**Maximum atomic spin moment and maximum gap near the Fermi level across a set of point defects in crystals that contain sulfur**

For 10 point defects in crystals that contain sulfur we list here the maximum atomic spin moment and maximum gap near the Fermi level, which were obtained from calculations with r2SCAN, carried out in GPAW. The crystal structures used here had been relaxed beforehand with PBE.

| crystal | crystal structure | defect | max. spin moment of an atom (μB) | max. gap near the Fermi level (eV) |
|---|---|---|---|---|
| ZnCdHgS3 | P3m1 | Mn-doped, +2% biaxial strain in the (0001) plane, cell of 24 atoms | 4.3 | 0.789 |
| FeCu2SnS4 | Fmm2 | Ge-doped, cell of 32 atoms | 3.2 | 0.313 |
| LiYS2 | R-3m | 25% Ti | 0.8 | 1.061 |
| GaInS3 | Cm | 25% Ti | 0.7 | 0.732 |
| Li4SeS | R-3m | P-doped, cell of 24 atoms | 0.3 | 2.473 |
| AlGa3S6 | Cm | Ga vacancy (site 3 of 3), cell of 29 atoms | 0.2 | 1.010 |
| Al2SeS | – | Sb-doped, sheet, cell of 36 atoms | 0.2 | 1.429 |
| CdS | wurtzite | 5.56% As, −0.8% biaxial strain in the (0001) plane | 0.2 | 1.018 |
| K6BiSbS8 | Cm | 16.7% Sr | 0.1 | 1.106 |
| SiGeS4 | I-4 | Ga-doped, cell of 30 atoms | 0.1 | 2.595 |

Comparing the maximum atomic spin moment with the maximum gap near the Fermi level, one finds that a larger maximum atomic spin moment goes with a smaller maximum gap near the Fermi level in most of the table. A departure from this tendency is seen for LiYS2 with 25% Ti and the Ga vacancy in AlGa3S6. Of the two, LiYS2 with 25% Ti has the larger maximum atomic spin moment, 0.8 μB compared with 0.2 μB, whereas its maximum gap near the Fermi level, 1.061 eV, is larger than the 1.010 eV of the Ga vacancy in AlGa3S6.